Crystals of space group P4mm that contain oxygen: density, mean nearest-neighbour distance and band gap

The following values of density, mean nearest-neighbour distance and band gap were calculated for 7 crystals of space group P4mm that contain oxygen with PBE+U, using SIESTA. The mean atomic mass is not a calculated result but follows from the formula.

| crystal | density (g/cm³) | mean nearest-neighbour distance (Å) | mean atomic mass (u) | band gap (eV) |
|---|---|---|---|---|
| Ba2TiPbO6 | 6.81 | 2.17 | 63 | 0.53 |
| PbZrO3 | 7.68 | 2.17 | 69 | 2.25 |
| SrTi2SnO6 | 5.26 | 2.10 | 40 | 1.94 |
| HfTiPb2O6 | 8.82 | 2.10 | 74 | 2.53 |
| ZrTiPb2O6 | 7.61 | 2.08 | 65 | 2.50 |
| WTeO6 | 5.76 | 1.89 | 51 | 0.00 |
| CrWO6 | 4.89 | 1.73 | 41 | 0.00 |

The density and the band gap generally rise together across the table. The tendency does not hold for Ba2TiPbO6 and SrTi2SnO6. The density of Ba2TiPbO6 is higher, 6.81 g/cm³ against 5.26 g/cm³, but its band gap, 0.53 eV, is smaller than that of SrTi2SnO6, 1.94 eV. Crystals that contain lead, 4 in number, average a band gap of 1.95 eV. The rest average 0.65 eV.